# Computed maximum atomic spin moment and maximum gap near the Fermi level across point defects in crystals that contain lanthanum

The table covers 8 point defects in crystals that contain lanthanum. Each row gives maximum atomic spin moment and maximum gap near the Fermi level as calculated with HSE06, using the unnamed plane-wave code. These values use structures that I first relax with r2SCAN.

| crystal | crystal structure | defect | max. spin moment of an atom (μB) | max. gap near the Fermi level (eV) |
|---|---|---|---|---|
| Ba2LaRuO6 | P-1 | Mn-doped, cell of 40 atoms | 2.84 | 0.70 |
| LiLa2FeO6 | R-3 | O interstitial, cell of 41 atoms | 2.72 | 2.41 |
| LaAlO3 | R-3c | 25% Ni | 1.20 | 3.14 |
| LaClO | P4/nmm | S-doped, cell of 48 atoms | 0.70 | 3.34 |
| LaY3O6 | P3m1 | Ca-doped, cell of 40 atoms | 0.42 | 5.02 |
| Ba2LaNbO6 | I4/m | Ba-on-La antisite, cell of 40 atoms | 0.22 | 4.13 |
| LaNbO4 | I4_1/a | Ge-doped, cell of 48 atoms | 0.20 | 5.13 |
| LaYO3 | R32 | Sr-doped, cell of 30 atoms | 0.18 | 5.21 |

Crystals with a larger maximum gap near the Fermi level mostly have a smaller maximum atomic spin moment, though not without exception. Ca-doped LaY3O6 and the Ba-on-La antisite in Ba2LaNbO6 go against this: Ca-doped LaY3O6 has the larger maximum gap near the Fermi level (5.02 eV against 4.13 eV), yet its maximum atomic spin moment is larger, 0.42 μB against 0.22 μB.